### Maximum atomic spin moments across a set of crystals that contain zinc

We calculated the maximum atomic spin moments of 8 crystals that contain zinc with HSE03, running the calculations in VASP 6.6.1. The table gathers the results. The geometry of each crystal comes from an earlier relaxation with PBEsol, a separate method. The mean atomic mass is listed for convenience. It is taken from the formula, not from the calculations. Calculations like these do not tell us whether all of these crystals can actually be made. Some of them exist only on paper.

```
crystal      structure  max. spin moment of an atom (μB)  mean atomic mass (u)
ZnCuH4S2O10        P-1                             0.792                    20
ZnCr4FeS8        F-43m                             3.485                    42
Mn2ZnS3           Immm                             4.464                    45
Mn2ZnS3           C2/m                             4.486                    45
Mn2ZnS3           C2/c                             4.470                    45
Mn6ZnAgC2       P4/mmm                             3.660                    53
MnZn         CsCl type                             3.969                    60
ZnFe         CsCl type                             3.036                    61
```

Knowing the mean atomic mass of a crystal in this table tells you little about its maximum atomic spin moment. The 5 crystals that contain manganese have a mean maximum atomic spin moment of 4.210 μB. For the others the mean is 2.438 μB.